### Calculated effective hole mass and band gap for crystals of four elements

I calculated the effective hole mass and band gap of 16 crystals of four elements with mBJ, using VASP, and collected the results in the following table. The crystal structures used here had been relaxed beforehand with PBEsol.

```
crystal      structure  hole mass (mₑ)  band gap (eV)
AlGa2InSb4          Cm            0.13           0.59
NaSbTeSe          P3m1            0.13           0.59
Al3InAs2P2        Pmm2            0.35           1.85
Sc4AlGaN6           Cm            0.51           1.93
Ca6AsPN2        Pmn2_1            0.53           1.82
Ca12AsP3N4          Pm            0.58           1.90
Mg2Zn3CdSe6       P3m1            0.63           2.51
YAlInN3           P3m1            0.82           2.51
Mg3ZnSe2S2        P3m1            0.84           3.55
YScGaN3           P3m1            0.85           1.73
KCu6AgO4          R-3m            0.93           1.20
SrLi4Se2I2      P4/mmm            0.94           2.93
MgZn2Cd3O6          Cm            1.04           2.18
MgZnCd2O4        P-4m2            1.12           2.10
Y2HfTiO7          Imma            1.31           4.04
Li6AsPO8           P23            2.32           6.92
```

Crystals with a larger effective hole mass tended to have a larger band gap as well. KCu6AgO4 and Sc4AlGaN6 went against this. With 0.93 mₑ, KCu6AgO4 had a larger effective hole mass than Sc4AlGaN6, which had 0.51 mₑ. Even so, the band gap of KCu6AgO4, 1.20 eV, was smaller than that of Sc4AlGaN6, 1.93 eV.